### The defect formation energy and density of states near the Fermi level of nitrogen interstitials

For 10 nitrogen interstitials we have calculated the defect formation energy and density of states near the Fermi level with PBE, using VASP 6.6.1, and the results are collected in the following table.

```
crystal  crystal structure                            defect  defect formation energy (eV)  DOS within 0.4 eV of the Fermi level (states/eV per atom)
RhIrO4                Cmmm  N interstitial, cell of 25 atoms                          3.76                                                      0.466
WMoN2                 Imm2  N interstitial, cell of 33 atoms                          3.63                                                      0.461
HfMoN2               P-6m2  N interstitial, cell of 37 atoms                          3.36                                                      0.234
Hf4CN3               Pm-3m  N interstitial, cell of 33 atoms                          3.18                                                      0.260
WMo3N4               P-3m1  N interstitial, cell of 33 atoms                          3.03                                                      0.392
HfTiC2                R-3m  N interstitial, cell of 29 atoms                          3.00                                                      0.207
SrIr2          cubic Laves  N interstitial, cell of 25 atoms                          0.30                                                      0.821
Fe3Pd           Cu3Au type  N interstitial, cell of 33 atoms                         -0.65                                                      1.055
Al5Ga2                R-3m  N interstitial, cell of 29 atoms                         -0.98                                                      0.372
Al4RhIr             I4/mmm  N interstitial, cell of 25 atoms                         -1.05                                                      0.307
```

The defect formation energy spans a range from -1.05 eV for the N interstitial in Al4RhIr up to 3.76 eV for the N interstitial in RhIrO4. One looks in vain here for a clear link between the defect formation energy and the density of states near the Fermi level. If we separate the 4 crystals that contain nitrogen from the rest, the mean defect formation energy is 3.30 eV in the first group and 0.73 eV in the second.

The defect energies assume neutral defects, with atoms exchanged with the pure elements.